## Results for crystals of space group Cmcm: mean nearest-neighbour distance, formation energy and density

Calculations with PBEsol in the unnamed code provide the mean nearest-neighbour distance, formation energy and density of 12 crystals of space group Cmcm, which are set out in the table below. The mean atomic mass requires no calculation, since it is fixed by the chemical formula alone.

| crystal | mean atomic mass (u) | mean nearest-neighbour distance (Å) | formation energy (eV/atom) | density (g/cm³) |
|---|---|---|---|---|
| Pb3Te2S | 151 | 3.02 | -0.3881 | 8.1 |
| LiVMnO4 | 25 | 1.80 | -2.1377 | 3.8 |
| Ti2Ta | 92 | 2.75 | 0.0898 | 9.0 |
| BaBiIO2 | 101 | 2.57 | -1.9491 | 6.9 |
| Cs2PbTe3 | 143 | 3.21 | -0.6562 | 5.3 |
| NbSi2 | 50 | 2.51 | -0.4996 | 5.6 |
| CaNiO2 | 33 | 1.99 | -1.8956 | 4.4 |
| NiMo3B3 | 54 | 2.08 | -0.5571 | 8.9 |
| Ca2InN | 52 | 2.49 | -0.7641 | 4.1 |
| NiB | 35 | 1.93 | -0.3015 | 7.4 |
| V3Ru | 63 | 2.53 | -0.2961 | 8.2 |
| Al2Ru | 52 | 2.57 | -0.6055 | 6.3 |

There is a general tendency for the density to increase along with the formation energy: a higher formation energy usually goes together with a higher density. An exception can be seen in Cs2PbTe3 compared with BaBiIO2, since Cs2PbTe3 has a higher formation energy (-0.6562 eV/atom as opposed to -1.9491 eV/atom) but a lower density (5.3 g/cm³ as opposed to 6.9 g/cm³). Of all the crystals listed, Ti2Ta shows the highest formation energy (0.0898 eV/atom), while the lowest formation energy belongs to LiVMnO4 (-2.1377 eV/atom).